Here we summarize LDA calculations in GPAW 26.7.0 of the density, lattice parameter a, band gap and formation energy for 11 crystals of space group P31m.

```
crystal	density (g/cm³)	a (Å)	band gap (eV)	formation energy (eV/atom)
Si5GeC6	3.78	5.341	2.203	-0.146
SiGe5C6	5.60	5.505	2.318	0.283
Al6AsN5	3.63	5.603	2.939	-1.331
Ge5SnC6	6.24	5.641	2.233	0.470
Zn3SiGe2C3S3	4.90	5.776	1.385	-0.105
Al5GaAs2N4	4.13	5.885	0.274	-0.831
GeSn5C6	6.92	6.001	1.443	0.713
Hf3TiSi2C6	7.74	6.078	0.517	-0.166
Hf3Ti2SiC6	7.93	6.279	0.000	-0.364
PtBi2	13.67	6.521	0.000	-0.233
Al6As5N	3.87	6.610	0.767	-0.577
```

The lattice parameter a spans from 5.341 Å for Si5GeC6 to 6.610 Å for Al6As5N. The lattice parameter a and the band gap tend to move in opposite directions, so a larger lattice parameter a usually comes with a smaller band gap. The trend does not hold for Al6AsN5 and Si5GeC6. With 5.603 Å against 5.341 Å, Al6AsN5 has the larger lattice parameter a, and still its band gap, at 2.939 eV, is larger than that of Si5GeC6, at 2.203 eV. Comparing Al6As5N with Al5GaAs2N4 gives a further exception. The lattice parameter a is larger for Al6As5N (6.610 Å against 5.885 Å), but the band gap of Al6As5N is larger (0.767 eV against 0.274 eV). Taking only the 5 crystals that contain germanium, the mean lattice parameter a is 5.653 Å. The remaining crystals average 6.163 Å. Calculated with LDA, volumes are usually a bit too small. The densities are correspondingly a bit too high.